# Computed maximum atomic spin moments for crystals that contain niobium

For 15 crystals that contain niobium, the maximum atomic spin moments were calculated with r2SCAN+rVV10 using VASP and are given below. All structures had been relaxed with PBEsol prior to these calculations. Unlike the other columns, the mean atomic mass comes directly from the formula, not from the calculations.

| crystal | max. spin moment of an atom (μB) | mean atomic mass (u) |
|---|---|---|
| NbVO4 (P-42_1m) | 1.71 | 34.6 |
| Hf2TiNbO8 (P-42m) | 0.76 | 52.1 |
| NbVSe4 (Cmmm) | 1.53 | 76.6 |
| NbVO4 (Pmn2_1) | 1.75 | 34.6 |
| TiNbO4 (I-4m2) | 0.47 | 34.1 |
| Hf4NbCrN6 (P-3m1) | 2.17 | 78.6 |
| Ba2NbRuO6 (P4/mmm) | 0.90 | 56.5 |
| Ba2NbFeO6 (P4/mmm) | 4.00 | 51.9 |
| HfTiNb4Mn2P4 (Pm) | 2.68 | 69.3 |
| Ti2NbVO8 (C222) | 1.67 | 30.6 |
| HfNb2MnP2 (Pmn2_1) | 2.72 | 80.2 |
| Hf2TiNbO8 (Cm) | 0.46 | 52.1 |
| TiNb2MnP2 (Pmn2_1) | 2.59 | 58.4 |
| NbMn2FeO6 (R3) | 4.23 | 35.5 |
| NbFeO4 (I-4m2) | 3.99 | 35.5 |

Among these crystals, the maximum atomic spin moment of NbMn2FeO6 is largest, at 4.23 μB. That of Hf2TiNbO8 (Cm) is smallest, at 0.46 μB. The data give no clear link between the mean atomic mass and the maximum atomic spin moment. Although Hf2TiNbO8 (P-42m) and Ba2NbFeO6 share almost the same mean atomic mass (52.1 u, 51.9 u), their maximum atomic spin moments differ clearly, at 0.76 μB and 4.00 μB.